**Change in volume per atom and distance to the site's neighbours for a set of point defects in crystals that contain lead**

The table lists change in volume per atom and distance to the site's neighbours for 12 point defects in crystals that contain lead, calculated with r2SCAN in VASP.

```
crystal    crystal structure                                           defect  change in volume (%)  mean distance to neighbours (Å)
SnPb4S5                 R-3m                                           25% Ga                 −6.83                           2.7732
Si5GePb2                Cmm2                                           25% Al                 −3.30                           2.4715
Ge8Pb3C                   Pm                                          12.5% P                 −2.61                           2.4048
Pb5Te4Se              I4/mmm                                           20% Sb                 −2.01                           3.1670
PbTe               rock salt                       Ta-doped, cell of 32 atoms                 −1.96                           2.9612
PbSe               rock salt                       Ga-doped, cell of 32 atoms                 −1.66                           2.9366
TaPbS2              P6_3/mmc                                         12.5% Ga                 −1.29                           2.8787
Pb2SeS                  R-3m  25% P, +1.5% biaxial strain in the (0001) plane                 −1.02                           2.9470
Pb3Se2S               I4/mmm                       As-doped, cell of 30 atoms                 −0.93                           2.9776
Pb4Te3Se              P4/mmm                                         8.33% Sb                 −0.56                           3.1955
RbPb2PBr2              P-6m2                                         12.5% Se                 −0.36                           3.2501
Au2Pb            cubic Laves                                         12.5% Bi                  0.01                           3.3671
```

The data show a tendency for change in volume per atom to increase with distance to the site's neighbours: entries with a larger distance to the site's neighbours mostly have a larger change in volume per atom. Pb5Te4Se with 20% Sb and TaPbS2 with 12.5% Ga do not follow this tendency. Pb5Te4Se with 20% Sb has the larger distance to the site's neighbours (3.1670 Å against 2.8787 Å), but its change in volume per atom is smaller (−2.01 % against −1.29 %).